Crystals that contain platinum: bulk modulus, volume per atom and shear modulus

The table lists the bulk modulus, volume per atom and shear modulus of 12 crystals that contain platinum, calculated with rVV10 in the unnamed code.

| crystal | bulk modulus (GPa) | volume per atom (Å³) | shear modulus (GPa) |
|---|---|---|---|
| PtWTe4 (P2/m) | 45.19 | 27.589 | 21.77 |
| PtTeSe (P-3m1) | 54.60 | 24.107 | 28.07 |
| PtSnSe2S2 (P3m1) | 43.94 | 22.756 | 22.12 |
| Pt3TeSe5 (R3) | 53.47 | 22.602 | 29.68 |
| PtSe2 (CdI2 type) | 54.50 | 21.779 | 31.45 |
| PtSnS4 (P-3m1) | 44.69 | 21.329 | 25.85 |
| PtSnS4 (P2/m) | 44.62 | 21.302 | 26.98 |
| HfPtS4 (P2/m) | 41.46 | 21.083 | 22.65 |
| Pt4Se3SO4 (P3m1) | 84.18 | 15.568 | 43.60 |
| Pt4SeS3O4 (P3m1) | 80.60 | 15.095 | 45.89 |
| PdPtSe4O10 (P-1) | 28.22 | 14.840 | 18.56 |
| PtSO (P3m1) | 79.88 | 14.814 | 47.58 |

The shear modulus ranges from 18.56 GPa for PdPtSe4O10 to 47.58 GPa for PtSO. Crystals with a higher shear modulus mostly have a higher bulk modulus. PtSnS4 (P2/m) is an exception: its shear modulus is higher than that of PtWTe4 (26.98 GPa against 21.77 GPa), yet its bulk modulus is lower (44.62 GPa against 45.19 GPa). The 4 crystals that contain oxygen have a mean shear modulus of 38.91 GPa, the others one of 26.07 GPa.